Table of surface energy and mean nearest-neighbour distance for films with (100) faces that contain molybdenum

Here we collect 9 films with (100) faces that contain molybdenum. For each, the surface energy and mean nearest-neighbour distance were calculated with PET-OMAD-S, using UPET.

| crystal | crystal structure | film | surface energy (J/m²) | mean nearest-neighbour distance (Å) |
|---|---|---|---|---|
| TiMoSi2Ge2(100) | C2 | 4.2 Å | 1.500 | 2.55 |
| MoP2(100) | C2/m | 11.1 Å | 1.703 | 2.39 |
| WMoSi4(100) | Cmmm | 6.8 Å | 2.260 | 2.54 |
| Ti2Mo3(100) | C2/m | 6.3 Å | 2.317 | 2.56 |
| AlMo(100) | Cmmm | 9.9 Å | 2.386 | 2.63 |
| W2Mo5(100) | C2/m | 9.4 Å | 3.523 | 2.57 |
| TaWMo(100) | Fmm2 | 4.8 Å | 3.574 | 2.61 |
| WMo(100) | Cmmm | 7.9 Å | 3.979 | 2.64 |
| W5Mo2(100) | Fmmm | 4.8 Å | 4.067 | 2.56 |

Crystals with a higher surface energy mostly have a larger mean nearest-neighbour distance as well, although this is a tendency rather than a strict rule. Not every pair follows this. Although W5Mo2(100) has a higher surface energy than AlMo(100) (4.067 J/m² against 2.386 J/m²), its mean nearest-neighbour distance is smaller (2.56 Å against 2.63 Å). WMo(100) has the largest mean nearest-neighbour distance of the table, 2.64 Å. At the other end is MoP2(100), with 2.39 Å.